Here we give the band gap, formation energy, mean nearest-neighbour distance and density for 6 crystals of three elements. These are calculated values, obtained with MS2 in GPAW.

| crystal | structure | band gap (eV) | formation energy (eV/atom) | mean nearest-neighbour distance (Å) | density (g/cm³) |
|---|---|---|---|---|---|
| AlGeP | P3m1 | 1.0 | −0.452 | 2.38 | 3.4 |
| MgCu2Ge | Heusler | 0.0 | −0.042 | 2.63 | 6.7 |
| InBP2 | P-4m2 | 0.6 | 0.025 | 2.17 | 4.4 |
| Cs4I3Br | Im-3m | 4.6 | −1.790 | 3.95 | 4.3 |
| LiAgO | half-Heusler | 0.0 | −0.569 | 2.31 | 5.7 |
| TaInPt | half-Heusler | 1.1 | −0.393 | 2.68 | 13.8 |

InBP2 and Cs4I3Br mark the lower and upper limits of the mean nearest-neighbour distance, with 2.17 Å and 3.95 Å respectively. On the whole, the larger the band gap, the larger the mean nearest-neighbour distance. The trend has exceptions. InBP2 has a larger band gap than MgCu2Ge (0.6 eV against 0.0 eV), yet its mean nearest-neighbour distance, 2.17 Å, is smaller than that of MgCu2Ge, 2.63 Å.